Below are the density of states near the Fermi level and work function of 6 films that contain cobalt. They were calculated, not measured. The method was LDA, and the program was SIESTA. Structures were not relaxed in this step. They had been relaxed beforehand with PBEsol.

```
crystal,crystal structure,film,DOS within 0.2 eV of the Fermi level (states/eV per atom),work function (eV)
TiCoMo(010),Ima2,5.8 Å,1.54,3.38
FeCo(001),Imma,11.9 Å,0.83,4.87
CoReSi2(001),P2_1,9.3 Å,0.78,4.51
HfGaCo(10-10),P-62m,17.9 Å,0.74,3.98
HfCoNiSi2(100),I-4m2,3.7 Å,0.62,4.41
CoNiSi2(010),Pmc2_1,11.5 Å,0.49,4.15
```

The density of states near the Fermi level and the work function show no clear relation in this table. Taken together, the 3 crystals that contain silicon average 0.63 states/eV per atom in density of states near the Fermi level. The remaining crystals average 1.04 states/eV per atom.